For 7 crystals that contain cobalt, the elastic constant C44 and mean nearest-neighbour distance were calculated with PET-OMat-S using UPET. The results are given in the table.

| crystal | C44 (GPa) | mean nearest-neighbour distance (Å) |
|---|---|---|
| Co2SeS (P-6m2) | 20.9 | 2.381 |
| CoNi4Si10 (I4/mmm) | 56.8 | 2.328 |
| VCo4Ni5 (P4/mmm) | 104.3 | 2.446 |
| TaNbCo9W (R3m) | 105.8 | 2.491 |
| AlCo4W (F-43m) | 113.0 | 2.448 |
| Co2W (cubic Laves) | 126.0 | 2.469 |
| CoRu4 (R-3m) | 130.9 | 2.624 |

Of the crystals in the table, CoRu4 has the highest elastic constant C44 (130.9 GPa) and Co2SeS the lowest elastic constant C44 (20.9 GPa). In general, the mean nearest-neighbour distance is larger where the elastic constant C44 is higher. Although the elastic constant C44 of CoNi4Si10 (56.8 GPa) is higher than that of Co2SeS (20.9 GPa), the mean nearest-neighbour distance of CoNi4Si10 (2.328 Å) is smaller than that of Co2SeS (2.381 Å). The 3 crystals that contain tungsten have a mean elastic constant C44 of 114.9 GPa, compared with 78.2 GPa for the others.